**Films that contain indium: band gap and mean nearest-neighbour distance**

What follows is a table of 7 films that contain indium, each given with its band gap and mean nearest-neighbour distance. None of these figures was measured: they come from calculations with PBEsol, carried out in GPAW 26.7.0.

```
crystal,crystal structure,film,band gap (eV),mean nearest-neighbour distance (Å)
InAg3(10-10),P-3m1,7.8 Å,0.000,2.83
GaInBAs3(11-20),P3m1,5.8 Å,0.397,2.25
In2TlSn3(010),–,"10 Å, Tl at the surface",0.000,3.15
InI(001),–,"12 Å, In at the surface",1.435,3.19
GaIn2Sb3(010),Imm2,13.5 Å,0.288,2.71
In2O3(0001),P3_121,4.9 Å,1.134,2.03
GaInTe5(100),I-4,11.9 Å,0.971,2.69
```

No consistent connection between band gap and mean nearest-neighbour distance can be read from these values.